Crystals that contain cobalt compared by volume per atom and density

Calculations with PET-OMat-S in UPET gave the volume per atom and density of the 17 crystals that contain cobalt in this table. The mean atomic mass follows directly from the formula and is not a calculated value.

```
crystal,structure,volume per atom (Å³),mean atomic mass (u),density (g/cm³)
CoMo,CsCl type,13.46,77.4,9.56
CoPdAs,Pnma,13.78,80.1,9.65
Fe3CoB2,Fmm2,8.95,41.3,7.67
Co2Cu,P4/mmm,13.65,60.5,7.36
CoCu,P2/m,11.34,61.2,8.97
Co3Ag,Pmmm,12.73,71.2,9.28
Fe3Co2Ni6Pt,Pm,11.50,69.4,10.02
CoRu,P3m1,12.41,80.0,10.71
Co3NiH4,Pm-3m,6.36,29.9,7.81
Co2Ni2PdPt,P3m1,12.65,89.5,11.74
CoIr3,Cmmm,13.74,158.9,19.20
Co4N,P-43m,10.46,49.9,7.93
Ti3NbCo8,P-4m2,12.33,59.0,7.94
YCoO3,cubic perovskite,10.33,39.2,6.30
Co5Pt3Si8,Cm,13.13,69.0,8.73
Fe2Co2Ni2PdPt,Pmmm,12.35,81.1,10.90
Co3Sn2TeSe,R3m,17.87,88.7,8.24
```

Co3Sn2TeSe has the largest volume per atom in the table, 17.87 Å³. Co3NiH4 has the smallest volume per atom, 6.36 Å³. Crystals with a higher mean atomic mass mostly have a larger volume per atom. Fe2Co2Ni2PdPt breaks this tendency: its mean atomic mass is higher than that of Co2Cu (81.1 u against 60.5 u), yet its volume per atom is smaller (12.35 Å³ against 13.65 Å³).